The substitution energy and distance to the site's neighbours of point defects in crystals that contain germanium

The following table gives the substitution energy and distance to the site's neighbours of 9 point defects in crystals that contain germanium. Every value in it was calculated with PET-OMat-S in UPET.

| crystal | crystal structure | defect | substitution energy (eV) | mean distance to neighbours (Å) |
|---|---|---|---|---|
| Si3GeO8 | Cmmm | B-doped, cell of 24 atoms | 5.442 | 1.932 |
| SiGeO4 | C222_1 | In-doped, cell of 24 atoms | 3.182 | 2.040 |
| GeTe | R3m | Re-doped, cell of 54 atoms | 2.877 | 2.779 |
| Si5GeC4 | Imm2 | P-doped, cell of 30 atoms | 1.356 | 1.844 |
| Zr4Co7Ge6 | Im-3m | Ta-doped, cell of 34 atoms | 1.302 | 2.767 |
| CdGeP2 | I-42d | Sn-doped, cell of 32 atoms | 1.248 | 2.689 |
| PdPtSiGe | Pm | Fe-doped, cell of 32 atoms | 0.832 | 2.647 |
| SiGe | P-6m2 | Ga-doped, cell of 32 atoms | 0.301 | 2.419 |
| Si2GeN4 | Cc | Al-doped, cell of 28 atoms | -1.698 | 1.861 |

A plot of substitution energy against distance to the site's neighbours for these crystals would show no clear trend. Every defect considered is neutral, and I measure its energy against the pure elements as the source and sink of atoms.